Each row of the table is one of 10 point defects in crystals that contain silicon. The columns give the change in volume per atom, distance to the site's neighbours and density of states near the Fermi level from PBEsol calculations. CP2K 2026.2 was used for all of them.

| crystal | crystal structure | defect | change in volume (%) | mean distance to neighbours (Å) | DOS within 0.4 eV of the Fermi level (states/eV per atom) |
|---|---|---|---|---|---|
| NiPt3Si4 | Pm | 12.5% As | 2.1 | 2.6378 | 0.312 |
| SrAg2Si2 | I4/mmm | 25% Cu | -3.3 | 2.4772 | 0.312 |
| ZrCuSiAs | P4/nmm | 25% Ni | -1.4 | 2.6930 | 0.343 |
| Hf2SiAs3 | P-4m2 | 25% Zr | 0.7 | 2.8056 | 0.297 |
| HfNi2Si2 | I4/mmm | 10% Cu | 0.5 | 2.2950 | 0.498 |
| BaSi2 | P6/mmm | Ca-doped, cell of 36 atoms | -1.3 | 3.3713 | 0.489 |
| SiGe2Sn | P3m1 | Sb-doped, cell of 36 atoms | 1.4 | 2.7742 | 0.180 |
| Si2Ge3Sn | P3m1 | As-doped, cell of 24 atoms | 0.4 | 2.5113 | 0.161 |
| SiSn | R3m | 25% P | 4.0 | 2.6330 | 0.230 |
| Si3Pb | R3m | Al-doped, cell of 28 atoms | 0.2 | 2.5942 | 0.177 |

The distance to the site's neighbours is largest for Ca-doped BaSi2 (3.3713 Å). It is smallest for HfNi2Si2 with 10% Cu (2.2950 Å). Compare the change in volume per atom with the distance to the site's neighbours. No clear pattern connects the two in this table.